## Computed formation energy and band gap in crystals of space group P-4m2 that contain oxygen

For 14 crystals of space group P-4m2 that contain oxygen I calculated the formation energy and band gap with PBE, using VASP, and the following table sets out the results.

\begin{tabular}{lrr}
\hline
crystal & formation energy (eV/atom) & band gap (eV) \\
\hline
ZnCdO2 & -1.194 & 0.00 \\
HfNbSi2O8 & -2.367 & 0.00 \\
BiSbO4 & -1.057 & 0.00 \\
NaCuH2O2 & -0.860 & 0.00 \\
BaSr3Ca2Mo2O12 & -2.664 & 2.05 \\
LaTaO4 & -2.919 & 2.05 \\
HfGe2SnO8 & -1.851 & 0.81 \\
ZrW3O8 & -2.098 & 0.00 \\
Zr2TiNbO8 & -3.013 & 0.00 \\
Ta2NbSiO8 & -2.198 & 0.00 \\
HfSnO4 & -2.501 & 1.76 \\
Zr2HfTiO8 & -3.288 & 2.29 \\
CdCo3O4 & -0.733 & 0.00 \\
Ba3SrCa2Mo2O12 & -2.702 & 2.08 \\
\hline
\end{tabular}

I find the highest formation energy for CdCo3O4, at -0.733 eV/atom, and the lowest for Zr2HfTiO8, at -3.288 eV/atom. If I compare two crystals from the table, the one with the larger band gap more often than not has the lower formation energy. Compare HfGe2SnO8 and Zr2TiNbO8. The band gap is 0.81 eV for HfGe2SnO8 and 0.00 eV for Zr2TiNbO8, the formation energy -1.851 eV/atom and -3.013 eV/atom. Here the crystal with the larger band gap has the higher formation energy, contrary to the trend. Splitting the table into the 3 crystals that contain zirconium and the rest, I find mean values of formation energy of -2.800 eV/atom and -1.913 eV/atom.